In the following table I have gathered the band gaps of 9 crystals of three elements, which were obtained from rMS-RPBEl calculations carried out in VASP 6.6.1. The crystal structures used here had already been relaxed with HSE06 before these calculations were carried out. It should be said that the mean atomic mass does not come from the calculations but simply from the formula of each crystal.

| crystal | structure | band gap (eV) | mean atomic mass (u) |
|---|---|---|---|
| Ga2B3N5 | Cm | 3.2 | 24 |
| SrSnO3 | I4/mcm | 2.2 | 51 |
| Hf2CN4 | P-3m1 | 2.6 | 61 |
| AlAgS2 | I-42d | 2.4 | 50 |
| ZrCdO3 | R-3 | 3.5 | 50 |
| V2CuO6 | P-1 | 1.3 | 29 |
| MgZrO3 | R-3 | 5.0 | 33 |
| ZrCoO3 | R-3 | 1.5 | 40 |
| SrW2O6 | C2/m | 1.5 | 61 |

Comparing the mean atomic mass with the band gap, no clear relation between the two can be seen for these crystals.